### Table of Fermi velocity and density of states near the Fermi level for crystals that contain lithium

For 8 crystals that contain lithium, the table shows the Fermi velocity and density of states near the Fermi level. These were obtained from LDA calculations in Quantum ESPRESSO. All structures had first been relaxed with r2SCAN. The mean atomic mass follows directly from the formula. No calculation is needed for it.

| crystal | mean atomic mass (u) | mean Fermi velocity (×10⁵ m/s) | DOS within 0.2 eV of the Fermi level (states/eV per atom) |
|---|---|---|---|
| Li2CdPb (P-6m2) | 83 | 8.6 | 0.46 |
| LiRh2As (Heusler) | 72 | 2.7 | 0.58 |
| LiMoSe2 (R-3m) | 65 | 3.1 | 0.78 |
| Li2CdSn (P-6m2) | 61 | 8.5 | 0.48 |
| Li2InCd (F-43m) | 60 | 10.9 | 0.26 |
| Li2InAg (F-43m) | 59 | 10.2 | 0.33 |
| Li2InCu (F-43m) | 48 | 9.9 | 0.32 |
| LiMoO2 (R-3m) | 34 | 6.6 | 0.25 |

At the top of the range in density of states near the Fermi level stands LiMoSe2, with 0.78 states/eV per atom. At the bottom stands LiMoO2, with 0.25 states/eV per atom. Crystals with a higher density of states near the Fermi level mostly have a higher mean atomic mass as well. There are exceptions. Compare LiMoSe2 with Li2CdPb. The density of states near the Fermi level is higher for LiMoSe2 (0.78 states/eV per atom) than for Li2CdPb (0.46 states/eV per atom). Still, the mean atomic mass of LiMoSe2 is lower, at 65 u against 83 u. The mean density of states near the Fermi level is 0.30 states/eV per atom for the 3 crystals that contain indium. It is 0.51 states/eV per atom for the remaining crystals.